### Band gap, density and volume per atom for a set of crystals of space group P6_3mc

The table below lists the band gap, density and volume per atom of 6 crystals of space group P6_3mc, calculated with rev-vdW-DF2 in CP2K 2026.2. The mean atomic mass needs no calculation of this kind, since it follows from the formula of each crystal.

```
crystal  band gap (eV)  density (g/cm³)  volume per atom (Å³)  mean atomic mass (u)
NbPC2              0.0            5.213                  11.8                 36.98
ReSeS              0.0            8.780                  18.7                 99.08
TiS2               0.0            3.208                  19.3                 37.33
WTeS               0.5            8.781                  21.7                114.50
HfS2               1.1            6.038                  22.2                 80.87
ZrS2               0.9            3.781                  22.7                 51.78
```

ZrS2 has the largest volume per atom in the table, 22.7 Å³, and NbPC2 the smallest, 11.8 Å³. Crystals with a larger band gap mostly have a larger volume per atom as well.

HfS2 and ZrS2 go against this. The band gap of HfS2 is larger (1.1 eV against 0.9 eV), but its volume per atom is smaller than that of ZrS2 (22.2 Å³ against 22.7 Å³). No uniform trend of the volume per atom accompanies the steps down the group in TiS2 19.3 Å³, ZrS2 22.7 Å³, HfS2 22.2 Å³.